# Calculated density of states near the Fermi level and Fermi velocity of crystals of three elements

Listed in the table are the density of states near the Fermi level and Fermi velocity of 12 crystals of three elements, computed with PBE using the FLEUR MaX-R8.1 code. Keep in mind that a different method, PBEsol, was used to relax the crystal structures before these calculations were done. The mean atomic mass was not obtained from the calculations but simply worked out from each formula.

| crystal | mean atomic mass (u) | DOS within 0.2 eV of the Fermi level (states/eV per atom) | mean Fermi velocity (×10⁵ m/s) |
|---|---|---|---|
| HfTiN2 (R3m) | 63.6 | 0.4 | 4.806 |
| HfVN2 (Imm2) | 64.4 | 0.5 | 1.985 |
| TaAl2Co (I4/mmm) | 73.5 | 1.0 | 2.729 |
| VRuGe2 (Heusler) | 74.3 | 0.4 | 4.818 |
| TaAl2Cu (I4/mmm) | 74.6 | 1.1 | 2.748 |
| LiDySe2 (R-3m) | 81.8 | 3.5 | 0.175 |
| Zr2NiAg (P4/mmm) | 87.3 | 1.1 | 3.941 |
| TiCu2W (P4/mmm) | 89.7 | 1.0 | 3.342 |
| LiZr2Hf (Pmm2) | 92.0 | 1.2 | 2.455 |
| Ga2FeAu (P4/mmm) | 98.1 | 0.5 | 4.092 |
| CaLiPb2 (F-43m) | 115.4 | 0.4 | 6.113 |
| TaWN (P3m1) | 126.3 | 0.6 | 6.232 |

Crystals with a higher Fermi velocity tend to have a lower density of states near the Fermi level, although the trend is not strict. One exception is worth pointing out: Zr2NiAg has a higher Fermi velocity than HfVN2 (3.941 ×10⁵ m/s against 1.985 ×10⁵ m/s), but its density of states near the Fermi level is higher, 1.1 states/eV per atom compared with 0.5 states/eV per atom. TaWN stands out with the highest Fermi velocity in the table (6.232 ×10⁵ m/s), while the lowest Fermi velocity belongs to LiDySe2 (0.175 ×10⁵ m/s).